**Calculated formation energy and mean nearest-neighbour distance of crystals of space group P-3m1**

Using PBE+D3(BJ) in VASP, I worked out the formation energy and mean nearest-neighbour distance for 7 crystals of space group P-3m1, and these calculated values make up the table below. Unlike the other columns, the mean atomic mass comes straight from the formula rather than from the calculations.

```
crystal    formation energy (eV/atom)  mean nearest-neighbour distance (Å)  mean atomic mass (u)
TiSn2Te6                      -0.2755                               2.9030                116.77
GeSn3Se8                      -0.2994                               2.6956                 88.38
TiSn2Se6                      -0.5814                               2.6692                 84.35
Ti2VSnSe8                     -0.7718                               2.5759                 74.76
TiMoSe4                       -0.8199                               2.5396                 76.62
TiSn2S6                       -0.7909                               2.5256                 53.07
ZrTe2O8                       -1.4312                               1.8463                 43.13
```

There is a general tendency for the formation energy to be higher where the mean nearest-neighbour distance is larger. One exception concerns TiMoSe4 and TiSn2S6. The mean nearest-neighbour distance is larger for TiMoSe4 (2.5396 Å) than for TiSn2S6 (2.5256 Å), while the formation energy of TiMoSe4, at -0.8199 eV/atom, is lower than that of TiSn2S6, at -0.7909 eV/atom.